## Debye temperature, longitudinal speed of sound and Young's modulus of crystals of space group Cmmm

Calculated values of the Debye temperature, longitudinal speed of sound and Young's modulus follow for 20 crystals of space group Cmmm. The method is EAM, and the program is LAMMPS. The column of mean atomic mass is derived from the formula and is not a result of the calculations.

| crystal | elastic Debye temperature (K) | longitudinal speed of sound (km/s) | mean atomic mass (u) | Young's modulus (GPa) |
|---|---|---|---|---|
| Al7Ag | 350.21 | 5.76 | 37.1 | 71.7 |
| CoCu2Ag | 261.77 | 4.24 | 73.5 | 86.3 |
| Fe2CoCu | 329.34 | 4.73 | 58.5 | 112.3 |
| TiPt2 | 223.76 | 4.07 | 146.0 | 119.6 |
| Fe2CoPt | 273.25 | 4.25 | 91.4 | 121.3 |
| TiTa | 274.19 | 4.37 | 114.4 | 131.1 |
| Fe2CoNi2Pt3 | 266.92 | 4.20 | 109.2 | 137.2 |
| ZrTa | 265.44 | 4.42 | 136.1 | 140.2 |
| Fe2Ni2PdPt3 | 274.67 | 4.31 | 115.1 | 150.5 |
| FeCo2Ni | 383.54 | 5.25 | 58.1 | 152.6 |
| Fe7NiPt8 | 268.20 | 4.21 | 125.6 | 156.5 |
| Fe2PdPt | 299.19 | 4.53 | 103.3 | 158.4 |
| FeCoPd2 | 337.81 | 5.07 | 81.9 | 158.8 |
| FeCoNi2 | 410.22 | 5.38 | 58.0 | 173.1 |
| Fe4Co3Pd | 399.07 | 5.53 | 63.3 | 176.7 |
| Fe2Ni9Pd | 406.38 | 5.27 | 62.2 | 179.5 |
| Co2PdPt | 317.34 | 4.82 | 104.8 | 181.2 |
| Fe7Ni | 442.89 | 5.73 | 56.2 | 190.3 |
| Ta5Mo | 278.19 | 4.37 | 166.8 | 197.5 |
| TiMo7 | 446.86 | 6.32 | 89.9 | 279.4 |

Highest value of Debye temperature: TiMo7, 446.86 K. Lowest value: TiPt2, 223.76 K. Crystals with a higher longitudinal speed of sound mostly have a higher Debye temperature as well. Compare Al7Ag with FeCoNi2: the longitudinal speed of sound is 5.76 km/s and 5.38 km/s, so Al7Ag has the higher longitudinal speed of sound. The Debye temperature of Al7Ag (350.21 K) is nevertheless lower than that of FeCoNi2 (410.22 K). The 7 crystals that contain platinum have a mean Debye temperature of 274.76 K. The others have a mean of 352.76 K. The longitudinal speed of sound is almost equal for Al7Ag and Fe7Ni, at 5.76 km/s and 5.73 km/s. Their Debye temperature differs clearly: 350.21 K against 442.89 K.